Calculations with LDA in GPAW gave the minimum direct gap, ionisation energy and electron affinity of 8 films with (100) faces, which are collected in the table. Before these calculations, the structures were relaxed with r2SCAN, which is not the method used here.

| crystal | crystal structure | film | minimum direct gap (eV) | ionisation energy (eV) | electron affinity (eV) |
|---|---|---|---|---|---|
| SiO2(100) | C222_1 | 4.3 Å | 6.034 | 8.373 | 2.339 |
| ZrO2(100) | P4_2/mnm | 9.7 Å | 3.849 | 7.824 | 3.976 |
| LiC(100) | Immm | 7.3 Å | 3.545 | 6.190 | 2.894 |
| BPS4(100) | I-4 | 5.3 Å | 2.461 | 5.721 | 3.379 |
| InI(100) | Cmcm | 9.5 Å | 1.774 | 5.400 | 3.626 |
| GaTlSe2(100) | I4/mcm | 8.0 Å | 0.908 | 6.041 | 5.266 |
| Cs2PdI6(100) | I4/mmm | 17.7 Å | 0.464 | 6.057 | 5.593 |
| Ga3Sb2As(100) | I-4m2 | 8.5 Å | 0.401 | 4.782 | 4.380 |

As a tendency, the crystals whose ionisation energy is higher also show a larger minimum direct gap. One departure from this concerns Cs2PdI6(100) and BPS4(100). Although the ionisation energy of Cs2PdI6(100) is higher, at 6.057 eV against 5.721 eV, its minimum direct gap is smaller, at 0.464 eV against 2.461 eV. The minimum direct gap ranges from 0.401 eV for Ga3Sb2As(100) to 6.034 eV for SiO2(100).